**Calculated values of Fermi velocity and density of states near the Fermi level for crystals of two elements**

We calculated the Fermi velocity and density of states near the Fermi level of 15 crystals of two elements with r2SCAN, using the unnamed plane-wave code, and collect the results in the table below. The mean atomic mass is determined by the composition and is therefore not an outcome of the calculations.

| crystal | mean atomic mass (u) | mean Fermi velocity (×10⁵ m/s) | DOS within 0.2 eV of the Fermi level (states/eV per atom) |
|---|---|---|---|
| Zr3Ag (Cu3Au type) | 95.39 | 2.7 | 1.33 |
| ZrIn (P4/nmm) | 103.02 | 3.2 | 1.22 |
| AgPt2 (I4/mmm) | 166.01 | 3.5 | 1.10 |
| CuO (wurtzite) | 39.77 | 2.4 | 1.10 |
| TiMo (P2_1/m) | 71.91 | 3.5 | 1.06 |
| Ta2Ru (I4/mmm) | 154.32 | 3.8 | 0.88 |
| TiMo3 (Fm-3m) | 83.93 | 5.7 | 0.78 |
| FeAs (zinc blende) | 65.38 | 3.7 | 0.71 |
| TiIr3 (Cu3Au type) | 156.13 | 4.9 | 0.66 |
| W2Mo (CdI2 type) | 154.54 | 8.3 | 0.44 |
| Re3N (P-6m2) | 143.16 | 6.1 | 0.43 |
| InHg (R-3m) | 157.70 | 12.9 | 0.41 |
| TaW3 (Cmmm) | 183.12 | 7.5 | 0.35 |
| GaCu3 (Cu3Au type) | 65.09 | 11.4 | 0.28 |
| GeS (WC type) | 52.34 | 7.1 | 0.27 |

Of all entries, the Fermi velocity is highest for InHg, at 12.9 ×10⁵ m/s, and lowest for CuO, at 2.4 ×10⁵ m/s. In general, the Fermi velocity decreases as the density of states near the Fermi level increases, so that a higher density of states near the Fermi level mostly goes with a lower Fermi velocity. This trend is not without exceptions. InHg has a higher density of states near the Fermi level than GeS (0.41 states/eV per atom against 0.27 states/eV per atom), yet its Fermi velocity is higher (12.9 ×10⁵ m/s against 7.1 ×10⁵ m/s).